**Mean nearest-neighbour distance, density and formation energy of crystals that contain barium**

I calculated the mean nearest-neighbour distance, density and formation energy of 8 crystals that contain barium with PET-MAD-S 1.6+D3(BJ). The program used was UPET. The results are collected in the table.

\begin{tabular}{lrrrr}
\hline
crystal & structure & mean nearest-neighbour distance (Å) & density (g/cm³) & formation energy (eV/atom) \\
\hline
BaSr3H6Se12N2 & P-6 & 1.89 & 4.365 & -0.58 \\
BaScGeH & P-6m2 & 2.53 & 4.730 & -0.72 \\
BaSr7Zn4S12 & Pm & 2.56 & 4.101 & -2.05 \\
Ba7SrZn4S12 & Pm & 2.60 & 4.527 & -2.08 \\
BaS & zinc blende & 3.02 & 3.310 & -2.20 \\
BaS & P6\_3/mmc & 3.09 & 3.593 & -2.39 \\
BaZn2F6 & P-3m1 & 2.09 & 5.198 & -2.99 \\
BaSrF4 & P4/mmm & 2.55 & 4.682 & -4.27 \\
\hline
\end{tabular}

Most crystals with a higher density show a smaller mean nearest-neighbour distance. This does not have to hold for every pair. The trend does not hold for BaScGeH and BaSr3H6Se12N2. BaScGeH has a density of 4.730 g/cm³, while BaSr3H6Se12N2 has 4.365 g/cm³. However, BaScGeH has a mean nearest-neighbour distance of 2.53 Å, which is larger than the 1.89 Å of BaSr3H6Se12N2.

Of the crystals in the table, 4 contain sulfur. Their mean density is 3.883 g/cm³. The mean density of all others is 4.744 g/cm³. Of all crystals in the table, BaZn2F6 has the highest density, at 5.198 g/cm³. BaS (zinc blende) has the lowest density, at 3.310 g/cm³.